## Values of band gap and effective hole mass for crystals of space group C2/c

For 10 crystals of space group C2/c, the table gives the band gap and effective hole mass as calculated with PBE in VASP 6.6.1.

| crystal | band gap (eV) | hole mass (mₑ) |
|---|---|---|
| Si5Sn3 | 0.49 | 0.153 |
| ScGaInN3 | 1.50 | 0.851 |
| Zn3As2O8 | 2.29 | 5.091 |
| NaBiO2 | 1.18 | 0.670 |
| SiGe | 0.56 | 0.138 |
| Cd2As3I | 0.71 | 0.506 |
| TaNbH2O6 | 3.67 | 1.843 |
| AuSbS2 | 1.36 | 1.306 |
| GeSnO3 | 1.39 | 1.268 |
| AlAuO3 | 1.41 | 1.787 |

No crystal in the table exceeds the band gap of TaNbH2O6 (3.67 eV), and none falls below that of Si5Sn3 (0.49 eV). On the whole, the band gap rises with the effective hole mass, though not in every case. An exception is AuSbS2: its effective hole mass is larger than that of ScGaInN3 (1.306 mₑ against 0.851 mₑ), yet its band gap is smaller (1.36 eV against 1.50 eV). Among the crystals, 5 contain oxygen. Their mean band gap is 1.99 eV, that of the others 0.92 eV.

As is usual for PBE, the calculated band gaps tend to be smaller than measured ones.